# Results for crystals of space group Amm2: minimum direct gaps

In this table you will find 8 crystals of space group Amm2. I computed their minimum direct gaps with G0W0@LDA, running ABINIT. The geometries used here come from an earlier relaxation with PBEsol, which is a different method. The column with the mean atomic mass needs no calculation, since the formula already fixes it.

| crystal | minimum direct gap (eV) | mean atomic mass (u) |
|---|---|---|
| LiNbO3 | 5.1 | 30 |
| NaNbO3 | 4.6 | 33 |
| RbNbO3 | 4.5 | 45 |
| KNbO3 | 4.3 | 36 |
| BaTiO3 | 4.2 | 47 |
| SrTiO3 | 3.9 | 37 |
| PbTiO3 | 3.8 | 61 |
| Al3InP4 | 2.2 | 40 |

- I find the largest minimum direct gap for LiNbO3, at 5.1 eV, and the smallest for Al3InP4, at 2.2 eV.
- If I compare two crystals from the table, the one with the higher mean atomic mass more often than not has the smaller minimum direct gap.
- Compare RbNbO3 and SrTiO3. The mean atomic mass is 45 u for RbNbO3 and 37 u for SrTiO3, the minimum direct gap 4.5 eV and 3.9 eV. Here the crystal with the higher mean atomic mass has the larger minimum direct gap, contrary to the trend.